Below you'll find 7 crystals of space group R3m that contain oxygen with their band gap, density and mean nearest-neighbour distance. These are calculated values. The method was PBE+D4, run in CP2K. The mean atomic mass is not a result of the calculations. It follows from the formula. Keep in mind that PBE+D4 tends to give band gaps below the measured values.

| crystal | band gap (eV) | density (g/cm³) | mean nearest-neighbour distance (Å) | mean atomic mass (u) |
|---|---|---|---|---|
| Al2O3 | 4.166 | 3.723 | 1.87 | 20.39 |
| AlGaO3 | 2.572 | 4.890 | 1.91 | 28.94 |
| KBrO3 | 3.392 | 3.179 | 1.95 | 33.40 |
| GaInO2 | 0.000 | 5.791 | 1.99 | 54.14 |
| MgZnO2 | 1.507 | 4.121 | 1.99 | 30.42 |
| ZnCdO2 | 0.000 | 6.088 | 2.04 | 52.45 |
| As2Te2O | 0.000 | 6.574 | 2.61 | 84.21 |

Crystals with a larger band gap mostly have a smaller mean nearest-neighbour distance. It is a tendency, not a strict rule. Compare KBrO3 with AlGaO3. KBrO3 has the larger band gap of the two, 3.392 eV against 2.572 eV. Its mean nearest-neighbour distance is still larger, 1.95 Å against 1.91 Å.